The following table gives calculated values for the density of states near the Fermi level, net spin moment per atom, volume per atom and formation energy of 6 crystals of space group C2/m. The calculations were carried out in VASP with PBEsol.

```
crystal     DOS within 0.2 eV of the Fermi level (states/eV per atom)  net moment per atom (μB)  volume per atom (Å³)  formation energy (eV/atom)
BaEuNi4P4                                                         0.9                       0.7                16.484                       -0.86
SrHfFe4Ge4                                                        0.6                       0.7                15.835                       -0.31
Co2NiSn2S2                                                        0.8                       0.0                15.183                       -0.44
Zn4Fe3                                                            0.6                       0.9                12.242                        0.06
Co2NiPt                                                           1.1                       1.1                11.740                       -0.02
CoCu4                                                             0.7                       0.3                11.139                        0.10
```

When we compare formation energy and volume per atom, we find that they tend to move in opposite directions: a higher formation energy mostly goes with a smaller volume per atom. The trend does not hold for SrHfFe4Ge4 and Co2NiSn2S2. Although the formation energy of SrHfFe4Ge4 is higher (-0.31 eV/atom compared with -0.44 eV/atom), its volume per atom of 15.835 Å³ is larger than the 15.183 Å³ of Co2NiSn2S2. It is useful to divide the table into two groups. For the 3 crystals that contain cobalt, the mean volume per atom is 12.687 Å³. For the other crystals it is 14.854 Å³. The volume per atom ranges from 11.139 Å³ for CoCu4 to 16.484 Å³ for BaEuNi4P4.

A word of caution is in order. Calculations like these do not reveal whether all of these crystals can be made, and some are known only on paper.